### Comparing crystals that contain calcium by elastic constant C11, Debye temperature and effective electron mass

In this example, VASP 6.6.1 and PBE were used to calculate the elastic constant C11, Debye temperature and effective electron mass for 10 crystals that contain calcium, and the results are collected in the table below.

```
crystal            structure  C11 (GPa)  elastic Debye temperature (K)  electron mass (mₑ)
BaCaSn2O6             P4/mmm     263.98                            502               0.172
CaSc2SnO6                R-3     244.95                            554               0.655
CaMgHN                I4_1md     162.24                            653               0.737
Ca2SiCO6                 R32     140.87                            469               0.723
Ca4Al6SO12             I-43m     119.22                            471               0.439
CaPbS2                P4/mmm      97.58                            283               0.159
CsCaF3      cubic perovskite      92.32                            322               0.458
CaLiInF6               P-31c      87.93                            367               0.685
CaTe               rock salt      83.69                            244               0.364
Ba3CaH8                Pm-3m      57.14                            301               0.539
```

Looking down the column, CaMgHN has the highest Debye temperature in the table (653 K), while CaTe has the lowest (244 K). Next, compare elastic constant C11 and Debye temperature. In this table, a higher elastic constant C11 usually goes along with a higher Debye temperature. Looking closely, BaCaSn2O6 and CaMgHN do not fit the pattern. The elastic constant C11 is 263.98 GPa for BaCaSn2O6 and 162.24 GPa for CaMgHN, while the Debye temperature is 502 K for BaCaSn2O6 and 653 K for CaMgHN, so the Debye temperature of BaCaSn2O6 is lower. A second exception appears when we compare CaPbS2 with CaLiInF6. Of the two, CaPbS2 has the higher elastic constant C11 (97.58 GPa against 87.93 GPa), yet its Debye temperature is lower than that of CaLiInF6 (283 K against 367 K).